**Effective electron mass, transverse speed of sound and mean nearest-neighbour distance: results for crystals of space group I-4**

Below are 10 crystals of space group I-4 with their effective electron mass, transverse speed of sound and mean nearest-neighbour distance. We computed them with PBEsol, using VASP 6.6.1.

```
crystal     electron mass (mₑ)  transverse speed of sound (km/s)  mean nearest-neighbour distance (Å)
MgCd2HgTe4               0.063                              1.51                                2.798
AlInAg2Te4               0.064                              1.66                                2.686
AlGaAg2Te4               0.071                              1.77                                2.662
Ga2CuAuS4                0.079                              2.16                                2.306
Ga2HgSe4                 0.101                              1.82                                2.457
Li2GaInTe4               0.207                              1.54                                2.672
Al2HgS4                  0.247                              2.34                                2.304
Zn4SiGeO8                0.287                              2.84                                1.778
Mg2HfSiAs4               0.428                              1.79                                2.453
ZnSO4                    0.587                              1.94                                1.560
```

In transverse speed of sound, MgCd2HgTe4 sits at the bottom with 1.51 km/s. Zn4SiGeO8 sits at the top with 2.84 km/s. Crystals with a higher transverse speed of sound mostly have a smaller mean nearest-neighbour distance. The trend fails for Al2HgS4 and ZnSO4. Al2HgS4 has the higher transverse speed of sound of the two, 2.34 km/s against 1.94 km/s. Still, its mean nearest-neighbour distance is larger, at 2.304 Å against 1.560 Å. For the 4 crystals that contain tellurium, the transverse speed of sound averages 1.62 km/s. The remaining crystals average 2.15 km/s.

These calculations do not show whether all of these crystals can be made. Some exist only on paper.